## A table of substitution energy, change in volume per atom and distance to the site's neighbours for point defects in crystals that contain zinc

For 13 point defects in crystals that contain zinc, the table gives the substitution energy, change in volume per atom and distance to the site's neighbours. These are calculated values, obtained with SevenNet-0 in SevenNet 0.13.0.

```
crystal     crystal structure                                                              defect  substitution energy (eV)  change in volume (%)  mean distance to neighbours (Å)
MgZnO2                   C2/m                                          Cl-doped, cell of 32 atoms                      4.05                  4.96                            2.400
MgZn2HgS4                P3m1                                          Sb-doped, cell of 32 atoms                      1.40                  2.43                            2.670
Mg2Zn3O5                  R3m                                           F-doped, cell of 30 atoms                      0.12                  2.37                            2.229
Mg3Zn5O8                   Pm                                           F-doped, cell of 32 atoms                      0.33                  2.17                            2.203
ZnAg2I4                Pmn2_1                                          Li-doped, cell of 28 atoms                     -0.74                  0.68                            2.751
ZnCr2S4                spinel                                          Ga-doped, cell of 28 atoms                      0.26                  0.53                            2.344
ZnS                    P6_3mc                                          Cl-doped, cell of 48 atoms                      0.17                  0.53                            2.545
Zn3CdSeS3                P3m1  Al-doped, +3% biaxial strain in the (0001) plane, cell of 32 atoms                     -0.56                  0.15                            2.323
MgZnSe2                   R3m                                          Al-doped, cell of 28 atoms                     -0.44                 -0.02                            2.450
MgZn2CdS4                 R3m                                          Al-doped, cell of 32 atoms                     -0.71                 -0.08                            2.314
HgZnTe2                  P3m1                                          Sb-doped, cell of 36 atoms                      0.65                 -0.21                            2.682
Cu2ZnSnSe4                I-4                                          Re-doped, cell of 40 atoms                      1.60                 -1.27                            2.404
ZnCdTeSe                  R3m                                          Cu-doped, cell of 28 atoms                      0.97                 -2.27                            2.506
```

In this table, Cl-doped MgZnO2 has the highest substitution energy, at 4.05 eV, and Li-doped ZnAg2I4 the lowest, at -0.74 eV. Sorting the crystals by substitution energy does not put them in any recognizable order of distance to the site's neighbours. Averaged over the 3 crystals that contain oxygen, the substitution energy is 1.50 eV. For the rest of the table it is 0.26 eV.

For the defect energies, the defects are neutral and atoms are exchanged with the pure elements.